**Results for crystals that contain sulfur: effective electron mass and effective hole mass**

This table contains 6 crystals that contain sulfur together with their effective electron mass and effective hole mass. None of the values were taken from elsewhere, since I calculated all of them with PBEsol+D3 in GPAW 26.7.0. For the geometry of each crystal I used structures relaxed earlier with PBE.

```
crystal    structure  electron mass (mₑ)  hole mass (mₑ)
Zn2CdTeS2       Imm2                0.09           0.517
MgZn2TeS2       Imm2                0.16           0.570
Zn2BeTeS2       Imm2                0.18           0.467
CaZn2TeS2       Imm2                0.18           0.840
NaS            P-62m                0.37           1.041
KS             P-62m                0.51           1.880
```

At the top of the range for effective hole mass is KS with 1.880 mₑ, and at the bottom is Zn2BeTeS2 with 0.467 mₑ. As far as I can see, the effective hole mass tends to be larger where the effective electron mass is larger, with some exceptions. For Zn2BeTeS2 and MgZn2TeS2, the relation is reversed. The effective electron mass of Zn2BeTeS2 is larger (0.18 mₑ against 0.16 mₑ), but its effective hole mass is smaller (0.467 mₑ against 0.570 mₑ).